**Data brief: band gaps of crystals that contain hafnium**

Below are band gaps of 15 crystals that contain hafnium. None of the values is measured. They were computed in Quantum ESPRESSO 7.5 with PBEsol. Structure relaxation used a different method: PBE+D3(BJ). Mean atomic mass comes from the chemical formula, not from the calculations.

| crystal | structure | band gap (eV) | mean atomic mass (u) |
|---|---|---|---|
| HfNCl | R-3m | 2.18 | 76.0 |
| Hf3SnS8 | P-3m1 | 0.80 | 75.9 |
| HfS2 | CdI2 type | 0.79 | 80.9 |
| HfSeS | P3m1 | 0.47 | 96.5 |
| ZrHf3Se4S4 | P3m1 | 0.46 | 89.2 |
| HfSn2S6 | C2/m | 0.43 | 67.6 |
| HfSe2 | CdI2 type | 0.25 | 112.1 |
| ZrHf3Se8 | P-3m1 | 0.15 | 104.9 |
| HfPtSe3S | P3m1 | 0.00 | 107.1 |
| ZrHfTeSeS2 | P3m1 | 0.00 | 90.1 |
| Hf2TeSeS2 | P3m1 | 0.00 | 104.6 |
| Hf2TeSe3 | P-3m1 | 0.00 | 120.2 |
| Zr3HfSe8 | P-3m1 | 0.00 | 90.3 |
| Hf3SnTe8 | P-3m1 | 0.00 | 139.6 |
| ZrHfTe2Se2 | Pm | 0.00 | 113.8 |

The mean atomic mass and the band gap tend to move in opposite directions. Crystals with a higher mean atomic mass mostly have a smaller band gap. Not every pair fits. For HfSe2, the mean atomic mass is 112.1 u, higher than the 90.1 u of ZrHfTeSeS2. Its band gap of 0.25 eV is larger than the 0.00 eV of ZrHfTeSeS2. Of the crystals listed, 10 contain selenium. On average, their band gap is 0.13 eV. For the others it is 0.84 eV.